For 12 crystals that contain copper we collect here the density, mean nearest-neighbour distance and formation energy, obtained from calculations with PBE in VASP 6.6.1. It should be kept in mind that the mean atomic mass follows from the formula alone and is not a computed result. One should expect the volumes from PBE to be slightly larger than measured ones. The densities are then slightly too low.

| crystal | structure | density (g/cm³) | mean nearest-neighbour distance (Å) | mean atomic mass (u) | formation energy (eV/atom) |
|---|---|---|---|---|---|
| Cu2ZnSnS4 | I-4 | 4.5 | 2.34 | 55 | -0.459 |
| TiZnCu2S4 | I-4 | 4.0 | 2.32 | 46 | -0.748 |
| SrScCuS3 | Cmcm | 4.0 | 2.48 | 49 | -1.615 |
| GaCu3Ag3Sb | R3m | 8.7 | 2.64 | 88 | 0.115 |
| BaCuSnTe4 | I-4 | 5.8 | 2.81 | 119 | -0.497 |
| Cu2Se | antifluorite | 6.9 | 2.53 | 69 | 0.008 |
| Cu5Pt | Pmmm | 11.2 | 2.56 | 85 | -0.064 |
| NaCuPdH4 | I-4m2 | 4.5 | 1.84 | 28 | 0.055 |
| GaCuTeS | I2_12_12_1 | 5.2 | 2.42 | 73 | -0.373 |
| InCuAu | Cmcm | 11.8 | 2.77 | 125 | -0.051 |
| SrCu2B2O6 | I4/mcm | 3.9 | 1.60 | 30 | -1.913 |
| CoCu2Sn | Cmcm | 9.2 | 2.57 | 76 | 0.068 |

On the whole, the formation energy is higher in crystals whose density is higher, although not in every case. The tendency breaks down for Cu5Pt and NaCuPdH4: Cu5Pt has the higher density of the two (11.2 g/cm³ against 4.5 g/cm³), yet its formation energy (-0.064 eV/atom) is lower than that of NaCuPdH4 (0.055 eV/atom). Likewise, InCuAu and GaCu3Ag3Sb do not follow the general pattern: the density is higher for InCuAu (11.8 g/cm³) than for GaCu3Ag3Sb (8.7 g/cm³), while the formation energy is lower for InCuAu (-0.051 eV/atom) than for GaCu3Ag3Sb (0.115 eV/atom). The formation energy spans a range from -1.913 eV/atom for SrCu2B2O6 to 0.115 eV/atom for GaCu3Ag3Sb.